## Outward shift of the neighbours and maximum shift of a host atom across a set of selenium vacancies

The table lists the outward shift of the neighbours and maximum shift of a host atom of 8 selenium vacancies, all calculated with SevenNet-l3i5 in SevenNet 0.13.0.

| crystal | crystal structure | defect | mean outward shift of neighbours (Å) | max. shift of a host atom (Å) |
|---|---|---|---|---|
| Li3PSe2S2 | C2 | Se vacancy, cell of 31 atoms | 0.329 | 1.51 |
| TaCu3Se4 | P-43m | Se vacancy, cell of 31 atoms | 0.165 | 0.25 |
| Pb2SeS | R-3m | Se vacancy, cell of 51 atoms | 0.106 | 0.13 |
| LiInSe2 | I-42d | Se vacancy, cell of 31 atoms | 0.081 | 0.67 |
| Pt2TeSe3 | – | Se vacancy (site 1 of 3), sheet, cell of 23 atoms | 0.041 | 0.09 |
| In2CdSe4 | P-42m | Se vacancy, cell of 27 atoms | −0.101 | 0.56 |
| Ge3SnSe3S | R3m | Se vacancy (site 2 of 3), cell of 31 atoms | −0.189 | 0.31 |
| CdHgTeSe | Pmm2 | Se vacancy, cell of 31 atoms | −0.299 | 1.10 |

Among these crystals, the Se vacancy in Li3PSe2S2 has the largest maximum shift of a host atom, at 1.51 Å, while the Se vacancy in Pt2TeSe3 has the smallest, at 0.09 Å. No clear link between the maximum shift of a host atom and the outward shift of the neighbours appears among these crystals.